Values of mean nearest-neighbour distance, density and Young's modulus were computed with GFN1-xTB in tblite 0.8.0 for 14 crystals that contain phosphorus. They are listed below. Unlike the other columns, the mean atomic mass is not calculated but taken from the formula.

| crystal | structure | mean nearest-neighbour distance (Å) | density (g/cm³) | mean atomic mass (u) | Young's modulus (GPa) |
|---|---|---|---|---|---|
| Ga7SbAs5P | R3m | 2.494 | 4.9 | 72.53 | 69.4 |
| AlGa3In2P6 | Cm | 2.486 | 4.3 | 54.30 | 59.5 |
| Ga3InAs2P2 | Fmm2 | 2.446 | 4.7 | 66.97 | 81.8 |
| AlInP2 | I-42d | 2.429 | 3.6 | 50.94 | 80.3 |
| Al2Ga4As5P | P1 | 2.421 | 4.5 | 61.54 | 80.2 |
| Al3Ga2InAs3P3 | P1 | 2.412 | 4.0 | 54.41 | 70.6 |
| Al6Ga2As7P | Cm | 2.412 | 4.0 | 53.55 | 77.2 |
| Al2GaInAsP3 | Pmm2 | 2.411 | 3.7 | 50.79 | 82.1 |
| Al3As2P | I-4m2 | 2.397 | 3.4 | 43.63 | 81.3 |
| Al5GaAs2P4 | Pm | 2.390 | 3.1 | 39.86 | 90.5 |
| AlB3AsP3 | P3m1 | 2.059 | 3.3 | 28.41 | 194.7 |
| B4PN3 | Pm-3m | 1.915 | 3.4 | 14.53 | 432.0 |
| BP | R-3m | 1.854 | 2.9 | 20.89 | 299.1 |
| B2PN | Ima2 | 1.709 | 3.1 | 16.65 | 414.7 |

The Young's modulus and the mean nearest-neighbour distance tend to change in opposite directions: crystals with a higher Young's modulus mostly have a smaller mean nearest-neighbour distance. The trend is broken by Ga3InAs2P2 and Al3Ga2InAs3P3. With 81.8 GPa, Ga3InAs2P2 has a higher Young's modulus than Al3Ga2InAs3P3 with 70.6 GPa, but the mean nearest-neighbour distance of Ga3InAs2P2 (2.446 Å) is larger than that of Al3Ga2InAs3P3 (2.412 Å). B4PN3 has the highest Young's modulus (432.0 GPa) and AlGa3In2P6 the lowest (59.5 GPa).